Using the unnamed code at the r2SCAN level, we obtain the band gap, net spin moment per atom and mean nearest-neighbour distance of 11 crystals that contain oxygen, listed in the table.

| crystal | structure | band gap (eV) | net moment per atom (μB) | mean nearest-neighbour distance (Å) |
|---|---|---|---|---|
| Ni3TeO6 | R3 | 1.4 | 0.60 | 1.97 |
| BiVO4 | P4/mmm | 0.0 | 0.23 | 2.15 |
| Ni2GeO4F2 | Pnma | 0.2 | 0.22 | 1.79 |
| TiVO4 | Pmn2_1 | 0.0 | 0.17 | 1.86 |
| ScTiO3 | R-3c | 0.0 | 0.20 | 2.01 |
| Mg3MnZn2O6 | P3m1 | 0.0 | 0.42 | 1.98 |
| CaFe2Si4O12 | C2 | 1.9 | 0.53 | 1.69 |
| Be3CoO4 | I-42m | 1.7 | 0.38 | 1.69 |
| TaRuPb2O6 | P4/mmm | 0.0 | 0.10 | 2.12 |
| LaMnO3 | R-3c | 0.0 | 0.80 | 2.08 |
| HfVO4 | Cmmm | 0.3 | 0.17 | 1.95 |

Sorting by mean nearest-neighbour distance, we find that the band gap mostly falls as the mean nearest-neighbour distance rises. Ni3TeO6 departs from this tendency. Its mean nearest-neighbour distance is larger than that of Ni2GeO4F2 (1.97 Å against 1.79 Å), but its band gap is larger (1.4 eV against 0.2 eV).